Calculated elastic constant C33, Debye temperature and elastic constant C13 of crystals that contain oxygen

Data: elastic constant C33, Debye temperature and elastic constant C13 of 14 crystals that contain oxygen, each value calculated in GPAW 26.7.0 with PBEsol.

| crystal | C33 (GPa) | elastic Debye temperature (K) | C13 (GPa) |
|---|---|---|---|
| YAlO3 (P3m1) | 76.4 | 405 | 65.24 |
| Sr3HfTi2O9 (P-3m1) | 301.6 | 602 | 115.26 |
| ScAl2InO6 (R3) | 310.7 | 683 | 125.38 |
| NaCaO2 (P4/mmm) | 171.3 | 480 | 39.55 |
| HfGeO4 (P-42_1m) | 481.3 | 567 | 160.09 |
| BSbO4 (I-4) | 52.9 | 322 | 28.93 |
| BaTaNO2 (P4/mmm) | 440.8 | 535 | 97.82 |
| Y2ScAlO6 (R-3) | 243.1 | 581 | 60.75 |
| K3NaTe2O6 (P-3) | 56.7 | 264 | 6.64 |
| CdSnO3 (R32) | 205.8 | 373 | 103.22 |
| BaTiSO2 (P4/mmm) | 211.8 | 496 | 40.48 |
| SnSiO4 (I4_1md) | 569.4 | 642 | 158.47 |
| LaLuO3 (P-3m1) | 160.2 | 266 | 96.69 |
| SrZrSeO2 (P4/mmm) | 165.1 | 432 | 27.21 |

A higher elastic constant C33 generally goes with a higher Debye temperature. HfGeO4 and Sr3HfTi2O9 run against this tendency. HfGeO4 has the higher elastic constant C33, 481.3 GPa against 301.6 GPa, but its Debye temperature, 567 K, is lower than the 602 K of Sr3HfTi2O9. The highest Debye temperature belongs to ScAl2InO6 (683 K), the lowest Debye temperature to K3NaTe2O6 (264 K).